Crystals that contain tungsten and their Fermi velocity and minimum optical phonon frequency

RPBE calculations performed in SIESTA provide the Fermi velocity and minimum optical phonon frequency of the 6 crystals that contain tungsten collected here.

\begin{tabular}{lrrr}
\hline
crystal & structure & mean Fermi velocity (×10⁵ m/s) & min. optical phonon at Γ (cm⁻¹) \\
\hline
Pt3W & I4/mmm & 4.1 & 90.95 \\
IrW & P4/mmm & 7.8 & 111.51 \\
ZrW2Mo & P2/m & 4.8 & 129.39 \\
RuW & P4/mmm & 5.8 & 134.62 \\
RhW & P4/mmm & 7.2 & 135.20 \\
WSi2 & P4/mmm & 3.6 & 193.13 \\
\hline
\end{tabular}

Within this set, the Fermi velocity gives no useful indication of the minimum optical phonon frequency. The highest minimum optical phonon frequency in the table belongs to WSi2 (193.13 cm⁻¹), the lowest minimum optical phonon frequency to Pt3W (90.95 cm⁻¹).